# Computed band gaps across crystals that contain sulfur

For this screening we calculated the band gaps of 17 crystals that contain sulfur using SCAN as implemented in GPAW 26.7.0, and the results are collected in the table. The crystal structures were relaxed beforehand with PBE. The column with the mean atomic mass needs no calculation, since it follows from the chemical formula.

| crystal | structure | mean atomic mass (u) | band gap (eV) |
|---|---|---|---|
| NaCu4S4 | P-3m1 | 45.0 | 0.000 |
| NaCu4SO3 | P3m1 | 39.7 | 0.000 |
| KTiS2 | R-3m | 37.8 | 0.000 |
| Pt3Pb2TeS | R3m | 165.6 | 0.000 |
| V2SeS | P-6m2 | 53.2 | 0.000 |
| Pb2SeS | P4/mmm | 131.4 | 0.551 |
| GaIn3S6 | R3 | 60.7 | 0.614 |
| NaNbS2 | P6_3/mmc | 45.0 | 0.800 |
| ZnCdSeS | P3m1 | 72.2 | 0.966 |
| ZnIn4HgS8 | F-43m | 70.1 | 1.082 |
| Cs2Rb2Se3S3 | Cm | 77.0 | 1.254 |
| CdS | zinc blende | 72.2 | 1.387 |
| KBiS2 | R-3m | 78.0 | 1.576 |
| ZnIn2S4 | spinel | 60.5 | 1.604 |
| Lu3CuTe2S3 | P-62m | 104.4 | 1.782 |
| Mg4TeSeS2 | Pm | 46.0 | 2.518 |
| MgZn3S4 | Amm2 | 43.6 | 2.665 |

Averaged over the 3 crystals that contain sodium, the band gap is 0.267 eV. For the others it is 1.143 eV. Across this set, knowing the band gap of a crystal says little about its mean atomic mass.